## Values of electron affinity, energy above the bulk, minimum direct gap and ionisation energy for sheets that contain tungsten

The 8 sheets that contain tungsten below are listed with their electron affinity, energy above the bulk, minimum direct gap and ionisation energy, computed by r2SCAN+D3(BJ) in GPAW 26.7.0.

```
crystal	form	electron affinity (eV)	energy above the bulk (J/m²)	minimum direct gap (eV)	ionisation energy (eV)
W2SeS3	2 layers	3.69	0.467	1.83	5.1
WMoTe2S2	3 layers	3.94	0.415	1.31	5.1
WS2	2 layers	3.97	0.468	1.91	5.5
W2TeSe3	2 layers	3.98	0.464	1.43	5.3
W2MoSe2S4	single layer	4.00	0.444	1.79	5.8
W3MoS8	single layer	4.11	0.446	1.89	6.0
WMoSe2S2	3 layers	4.15	0.464	1.50	5.3
WS3	2 layers	4.76	0.366	1.23	6.0
```

Crystals with a larger electron affinity tend to have a higher ionisation energy. Counter to this, WMoSe2S2 combines a larger electron affinity than W2MoSe2S4 (4.15 eV against 4.00 eV) with a lower ionisation energy (5.3 eV against 5.8 eV).